Table of mean nearest-neighbour distance and formation energy for crystals of three elements

This table contains 7 crystals of three elements with their mean nearest-neighbour distance and formation energy, calculated with PET-OMAD-S in UPET. Unlike the other columns, mean atomic mass does not come from the calculations but from the formula.

| crystal | structure | mean nearest-neighbour distance (Å) | mean atomic mass (u) | formation energy (eV/atom) |
|---|---|---|---|---|
| ZrSi5N8 | I-4 | 1.76 | 25 | −1.1191 |
| TaNb5N6 | Cm | 2.19 | 61 | −1.3296 |
| Ga4As3P | Pm | 2.40 | 67 | −0.3259 |
| Rh2SiGe | Pmc2_1 | 2.42 | 77 | −0.7305 |
| Zr5Al2C3 | R-3m | 2.42 | 55 | −0.7738 |
| HfGe2Pb | P-4m2 | 2.66 | 133 | 0.4129 |
| Pb5Se3S2 | C2/m | 2.99 | 134 | −0.5343 |

Crystals with a larger mean nearest-neighbour distance tend to have a higher mean atomic mass. Zr5Al2C3 and Ga4As3P do not follow this tendency. The mean nearest-neighbour distance of Zr5Al2C3 is larger (2.42 Å vs. 2.40 Å), yet its mean atomic mass is lower than that of Ga4As3P (55 u vs. 67 u). Of all entries, Pb5Se3S2 has the largest mean nearest-neighbour distance, at 2.99 Å, and ZrSi5N8 the smallest, at 1.76 Å.